For 9 crystals that contain oxygen, the effective electron mass and minimum direct gap given below were calculated with PBE, using VASP 6.6.1.

<table>
<tr><th>crystal</th><th>electron mass (mₑ)</th><th>minimum direct gap (eV)</th></tr>
<tr><td>SrCaSn2O6 (Pmm2)</td><td>0.197</td><td>1.853</td></tr>
<tr><td>CuScO2 (P6_3/mmc)</td><td>1.072</td><td>2.383</td></tr>
<tr><td>PbTiO3 (I4/m)</td><td>1.087</td><td>2.406</td></tr>
<tr><td>NaNO2 (Imm2)</td><td>3.086</td><td>2.620</td></tr>
<tr><td>KLiTa2O6 (R3)</td><td>0.656</td><td>2.709</td></tr>
<tr><td>Si3SnO8 (P2/m)</td><td>0.388</td><td>2.717</td></tr>
<tr><td>Na2CO3 (P6_3/mmc)</td><td>0.611</td><td>3.186</td></tr>
<tr><td>Zr3HfO8 (C2/m)</td><td>0.865</td><td>3.608</td></tr>
<tr><td>ZrO2 (P4_2/nmc)</td><td>0.812</td><td>4.115</td></tr>
</table>

For these crystals, the effective electron mass and the minimum direct gap appear unrelated. The minimum direct gap ranges from 1.853 eV for SrCaSn2O6 to 4.115 eV for ZrO2.